### Computed values of elastic constant C44 and density of states near the Fermi level across crystals of three elements

The table below lists the elastic constant C44 and density of states near the Fermi level of 10 crystals of three elements, calculated with vdW-DF-C09 in SIESTA.

| crystal | structure | C44 (GPa) | DOS within 0.2 eV of the Fermi level (states/eV per atom) |
|---|---|---|---|
| ZrSnTe4 | P-3m1 | 6.0 | 0.37 |
| ReSnS4 | P-6m2 | 14.0 | 0.39 |
| In4CuAg | I422 | 18.5 | 0.39 |
| NiAuBi2 | P-3m1 | 38.3 | 0.48 |
| BaPbO3 | cubic perovskite | 54.1 | 0.45 |
| MgCdAg2 | Heusler | 63.8 | 0.26 |
| Ni2CN | P4/mmm | 66.1 | 0.78 |
| NiRuBi2 | P-3m1 | 66.2 | 0.70 |
| BaTaO3 | cubic perovskite | 80.3 | 0.23 |
| Ti3NbN4 | Pm-3m | 151.4 | 0.42 |

Of the crystals in the table, Ti3NbN4 has the highest elastic constant C44 at 151.4 GPa, and ZrSnTe4 the lowest at 6.0 GPa. The density of states near the Fermi level and the elastic constant C44 do not appear to be related in any systematic way here.